The table holds the band gap and electron affinity of 11 films with (001) faces. All values are my own calculations with revPBE, run in GPAW. I used structures relaxed with PBE as input for these calculations.

| crystal | crystal structure | film | band gap (eV) | electron affinity (eV) |
|---|---|---|---|---|
| CoSbS(001) | P2_13 | 11.7 Å | 0.2 | 4.2 |
| SnSe2(001) | Fd-3m | 11.1 Å | 0.3 | 5.3 |
| GeSnO4(001) | P2_1/c | 7.7 Å | 1.1 | 5.8 |
| SrPbS2(001) | – | 12 Å, Pb at the surface | 1.5 | 3.1 |
| SrMgS2(001) | – | 12 Å, Mg at the surface | 1.9 | 4.0 |
| HfTiO4(001) | P2/c | 10.2 Å | 2.1 | 3.8 |
| BaSrS2(001) | – | 12 Å, Ba at the surface | 2.3 | 1.4 |
| GeO2(001) | P4_12_12 | 5.5 Å | 2.4 | 5.4 |
| MgSiO3(001) | C2/c | 7.4 Å | 2.6 | 3.1 |
| SrS(001) | – | 12 Å, Sr at the surface | 2.7 | 1.8 |
| BaF2(001) | Pnma | 16.0 Å | 5.7 | 0.9 |

As a rule, a larger electron affinity goes with a smaller band gap in this table. Compare GeO2(001) with SrPbS2(001): the first has the larger electron affinity (5.4 eV against 3.1 eV) and still the larger band gap (2.4 eV against 1.5 eV). Of all entries, BaF2(001) comes out with the largest band gap (5.7 eV), while CoSbS(001) has the smallest (0.2 eV).